For 10 crystals of the CsCl type, the Fermi velocity and density of states near the Fermi level have been calculated with PBEsol, using FLEUR. The results are collected in the table below. The geometries were not relaxed in the present calculations. They had been relaxed earlier with LDA. The mean atomic mass is included for reference. It is obtained from the formula and does not depend on the calculations.

| crystal | mean Fermi velocity (×10⁵ m/s) | mean atomic mass (u) | DOS within 0.2 eV of the Fermi level (states/eV per atom) |
|---|---|---|---|
| CdAg | 14.954 | 110 | 0.237 |
| TiRu | 7.552 | 74 | 0.252 |
| MgAg | 13.358 | 66 | 0.266 |
| VMn | 5.291 | 53 | 0.347 |
| AlRu | 5.737 | 64 | 0.766 |
| GdZn | 3.601 | 111 | 0.884 |
| LuMg | 3.660 | 100 | 1.119 |
| MgSc | 3.154 | 35 | 1.217 |
| TmZn | 0.843 | 117 | 3.757 |
| TmHg | 0.908 | 185 | 4.182 |

Where the density of states near the Fermi level is higher, the Fermi velocity is usually lower. MgAg and TiRu form an exception: the higher density of states near the Fermi level belongs to MgAg (0.266 states/eV per atom, compared with 0.252 states/eV per atom), whereas its Fermi velocity (13.358 ×10⁵ m/s) is higher than that of TiRu (7.552 ×10⁵ m/s). The values of Fermi velocity are bounded by those of CdAg and TmZn, at 14.954 ×10⁵ m/s and 0.843 ×10⁵ m/s respectively.